## Films with (11-20) faces: surface energy, mean nearest-neighbour distance and work function

PBEsol calculations in VASP 6.6.1 gave the surface energy, mean nearest-neighbour distance and work function listed here for 9 films with (11-20) faces.

| crystal | crystal structure | film | surface energy (J/m²) | mean nearest-neighbour distance (Å) | work function (eV) |
|---|---|---|---|---|---|
| TaNbCN(11-20) | P3m1 | 8.9 Å | 3.04 | 2.13 | 4.3 |
| TiAl2Co(11-20) | R3m | 7.1 Å | 1.50 | 2.41 | 3.9 |
| CoRh(11-20) | WC type | 7.8 Å | 2.75 | 2.45 | 4.5 |
| ScAuSi(11-20) | P-6m2 | 4.2 Å | 1.63 | 2.60 | 4.4 |
| AuPt(11-20) | WC type | 5.6 Å | 1.72 | 2.61 | 5.3 |
| NiPdBi2(11-20) | P-3m1 | 6.3 Å | 0.95 | 2.66 | 4.5 |
| PdPtTe2(11-20) | P-3m1 | 8.4 Å | 0.57 | 2.67 | 4.7 |
| In2TeSe(11-20) | R-3m | 6.4 Å | 0.40 | 2.88 | 4.5 |
| Mg3Bi2(11-20) | P-3m1 | 9.3 Å | 0.52 | 2.92 | 4.1 |

The mean nearest-neighbour distance ranges from 2.13 Å for TaNbCN(11-20) to 2.92 Å for Mg3Bi2(11-20). Mean nearest-neighbour distance and surface energy mostly run opposite: a larger mean nearest-neighbour distance usually comes with a lower surface energy. AuPt(11-20) goes against this: its mean nearest-neighbour distance is larger than that of TiAl2Co(11-20) (2.61 Å against 2.41 Å), yet its surface energy is higher (1.72 J/m² against 1.50 J/m²).